Listed below are 12 crystals of the CdI2 type. Their lattice parameter c, elastic constant C11 and mean nearest-neighbour distance were calculated in the unnamed plane-wave code with rVV10.

```
crystal  c (Å)  C11 (GPa)  mean nearest-neighbour distance (Å)
SiO2      4.56     471.54                               1.8136
NiO2      4.28     342.74                               1.8957
SiS2      5.84     186.32                               2.3362
PtS2      5.03     193.94                               2.4335
VCl2      5.59      83.30                               2.5049
SiSe2     6.13     141.89                               2.5105
PtSe2     5.15     159.91                               2.5723
TaSe2     6.33     127.53                               2.6335
GeSe2     5.91      93.12                               2.6359
HfSe2     6.20     112.22                               2.7056
GeCl2     5.79      49.83                               2.7210
SnSe2     6.05      91.42                               2.7847
```

Lattice parameter c is largest for TaSe2 (6.33 Å) and smallest for NiO2 (4.28 Å). Mostly, a crystal with a larger mean nearest-neighbour distance also has a larger lattice parameter c. An exception is GeCl2: its mean nearest-neighbour distance is larger than that of SiSe2 (2.7210 Å against 2.5105 Å), yet its lattice parameter c is smaller (5.79 Å against 6.13 Å). PtSe2 and SiS2 are a further exception: PtSe2 has the larger mean nearest-neighbour distance (2.5723 Å against 2.3362 Å), yet its lattice parameter c is smaller (5.15 Å against 5.84 Å).